This table gives mean nearest-neighbour distance and band gap for 15 films with (110) faces. They were computed in GPAW at the r2SCAN level.

| crystal | crystal structure | film | mean nearest-neighbour distance (Å) | band gap (eV) |
|---|---|---|---|---|
| AlN(110) | zinc blende | 10.8 Å | 1.85 | 3.1 |
| BSi2As(110) | I-42d | 5.4 Å | 2.04 | 0.0 |
| VCoSi(110) | half-Heusler | 5.7 Å | 2.26 | 0.0 |
| CdO(110) | rock salt | 5.0 Å | 2.30 | 0.0 |
| AlP(110) | zinc blende | 9.7 Å | 2.34 | 1.4 |
| AlAs(110) | zinc blende | 4.0 Å | 2.39 | 2.3 |
| AlCuRu(110) | half-Heusler | 6.0 Å | 2.42 | 0.0 |
| NbP(110) | I4_1md | 4.7 Å | 2.49 | 0.0 |
| Li2Se(110) | antifluorite | 17.0 Å | 2.57 | 3.6 |
| PtRu(110) | P4/mmm | 7.6 Å | 2.60 | 0.0 |
| Ta(110) | bcc | 13.9 Å | 2.81 | 0.0 |
| NaBr(110) | rock salt | 8.4 Å | 2.87 | 4.5 |
| CdAg(110) | CsCl type | 7.0 Å | 2.89 | 0.0 |
| KHg2(110) | Imma | 6.5 Å | 3.20 | 0.0 |
| NaBi(110) | P4/mmm | 9.6 Å | 3.26 | 0.0 |

At 3.26 Å, the mean nearest-neighbour distance of NaBi(110) is the largest in the table. The smallest is that of AlN(110), at 1.85 Å. Within this table, the band gap does not follow the mean nearest-neighbour distance in any clear way. AlAs(110) and AlCuRu(110) have nearly the same mean nearest-neighbour distance, 2.39 Å and 2.42 Å, but clearly different band gaps, 2.3 eV and 0.0 eV.